Calculated basal-plane product of resistivity and mean free path and volume per atom for crystals that contain iridium

Calculated values of basal-plane product of resistivity and mean free path and volume per atom are given for 6 crystals that contain iridium. The calculations used PBEsol in GPAW 26.7.0.

```
crystal   structure  basal-plane product of resistivity and mean free path (×10⁻¹⁶ Ω m²)  volume per atom (Å³)
PtRhIr2        P4mm                                                                4.240                  14.2
PtIr           R-3m                                                                4.277                  14.5
IrRu        WC type                                                                5.114                  13.7
NbIr         P4/mmm                                                                5.574                  15.5
TiAgIrRu       P3m1                                                                6.587                  14.9
LaIrGe3        I4mm                                                               24.233                  19.6
```

- As a tendency, a larger basal-plane product of resistivity and mean free path goes with a larger volume per atom.
- Compare IrRu with PtRhIr2: the basal-plane product of resistivity and mean free path is 5.114 ×10⁻¹⁶ Ω m² against 4.240 ×10⁻¹⁶ Ω m², so larger for IrRu, while the volume per atom of IrRu is smaller, 13.7 Å³ against 14.2 Å³.
- The volume per atom of LaIrGe3 is the largest in the table, at 19.6 Å³, and that of IrRu the smallest, at 13.7 Å³.